Calculated substitution energy and distance to the site's neighbours for phosphorus-doped crystals

The table lists 6 phosphorus-doped crystals with their substitution energy and distance to the site's neighbours. All values were calculated with PBE in CP2K.

| crystal | crystal structure | defect | substitution energy (eV) | mean distance to neighbours (Å) |
|---|---|---|---|---|
| SnPb3Te3Se | P4/mmm | P-doped, cell of 32 atoms | 1.7 | 3.012 |
| PbS | I4/mmm | P-doped, −0.5% biaxial strain in the (001) plane, cell of 32 atoms | 1.8 | 2.935 |
| Ge | P6_3/mmc | P-doped, cell of 36 atoms | 0.3 | 2.469 |
| TaSe2 | – | P-doped, sheet, cell of 36 atoms | 1.3 | 2.447 |
| Al5GaAs6 | Pmm2 | P-doped, cell of 24 atoms | -0.2 | 2.407 |
| Si3Ge | Pm | P-doped, cell of 24 atoms | 0.3 | 2.376 |

Crystals with a larger distance to the site's neighbours tend to have a higher substitution energy as well. The rule is not strict. P-doped SnPb3Te3Se is an exception. Its distance to the site's neighbours is larger than that of P-doped PbS (3.012 Å against 2.935 Å). Yet its substitution energy, 1.7 eV, is lower than that of P-doped PbS, 1.8 eV. Here the defects carry no charge. Their energies are referenced to the pure elements, with which atoms are exchanged.